### Computed maximum zone-centre phonon frequency without LO shift, volume per atom and minimum optical phonon frequency for crystals of space group P-3m1 that contain oxygen

We calculated the maximum zone-centre phonon frequency without LO shift, volume per atom and minimum optical phonon frequency of 15 crystals of space group P-3m1 that contain oxygen with MACE-MPA-0 in MACE 0.3.16 and list the results below. The mean atomic mass requires no calculation, since the formula alone fixes it.

| crystal | max. phonon at Γ, no LO shift (cm⁻¹) | mean atomic mass (u) | volume per atom (Å³) | min. optical phonon at Γ (cm⁻¹) |
|---|---|---|---|---|
| Ce2TiO6 | 556 | 47.1 | 12.21 | -165.97 |
| Pb3SO2 | 318 | 114.3 | 20.84 | -136.24 |
| BaSr2Zr3O9 | 780 | 48.7 | 15.00 | -134.77 |
| Sr3Zr2HfO9 | 806 | 51.2 | 14.58 | -133.12 |
| ZrHf2Pb3O9 | 800 | 80.9 | 14.62 | -126.24 |
| Ba2MgO3 | 437 | 57.8 | 17.50 | -98.67 |
| Mg2SnO4 | 673 | 33.0 | 12.52 | -62.95 |
| LaScMn2O6 | 682 | 39.0 | 13.08 | 21.37 |
| GaAg2BiO4 | 565 | 69.8 | 15.50 | 28.80 |
| GaIn2Cu3O6 | 649 | 48.8 | 13.40 | 31.86 |
| ScCrAu2O4 | 628 | 69.4 | 13.40 | 59.81 |
| ZnCu2SiO4 | 665 | 35.6 | 10.88 | 61.11 |
| Zr2HfO6 | 630 | 50.8 | 11.25 | 83.77 |
| Mg2GeO4 | 735 | 26.5 | 11.39 | 122.03 |
| Mg2SiO4 | 916 | 20.1 | 10.82 | 138.15 |

Mg2SiO4 has the highest minimum optical phonon frequency in the table, at 138.15 cm⁻¹, and Ce2TiO6 the lowest, at -165.97 cm⁻¹. Crystals with a higher minimum optical phonon frequency tend to have a smaller volume per atom. Compared with Ce2TiO6, GaAg2BiO4 has a higher minimum optical phonon frequency (28.80 cm⁻¹ against -165.97 cm⁻¹) but a larger volume per atom (15.50 Å³ against 12.21 Å³), contrary to the trend. With a minimum optical phonon frequency of -136.24 cm⁻¹, Pb3SO2 nearly matches BaSr2Zr3O9 at -134.77 cm⁻¹, yet the volume per atom differs markedly, 20.84 Å³ against 15.00 Å³. Along the series Mg2SiO4 138.15 cm⁻¹, Mg2GeO4 122.03 cm⁻¹, Mg2SnO4 -62.95 cm⁻¹, only one element changes, moving down a group, and the minimum optical phonon frequency falls at each step. In the table of phonon frequencies, a negative value marks an imaginary frequency, which shows that the structure is not stable in this form.